Take 10 crystals with the cubic perovskite structure that contain oxygen. Their density, lattice parameter a and minimum direct gap were worked out with HSE06 in VASP, and that is what the table shows.

| crystal | density (g/cm³) | a (Å) | minimum direct gap (eV) |
|---|---|---|---|
| CaSnO3 | 5.3 | 4.02 | 4.57 |
| GeSiO3 | 5.4 | 3.57 | 3.51 |
| BaTiO3 | 6.1 | 3.98 | 3.33 |
| GeSnO3 | 6.2 | 4.00 | 3.53 |
| BaSiO3 | 6.6 | 3.77 | 3.31 |
| LaAlO3 | 6.6 | 3.78 | 5.05 |
| LaInO3 | 7.1 | 4.13 | 4.54 |
| BaSnO3 | 7.2 | 4.12 | 3.03 |
| LaGaO3 | 7.3 | 3.87 | 5.02 |
| SiPbO3 | 9.3 | 3.70 | 4.28 |

If you run down the column, LaInO3 has the largest lattice parameter a at 4.13 Å, and GeSiO3 has the smallest at 3.57 Å. In this table the density and the lattice parameter a don't show any clear relation to each other. Averaged over the 3 crystals that contain silicon, the lattice parameter a is 3.68 Å. For the remaining ones it is 3.99 Å.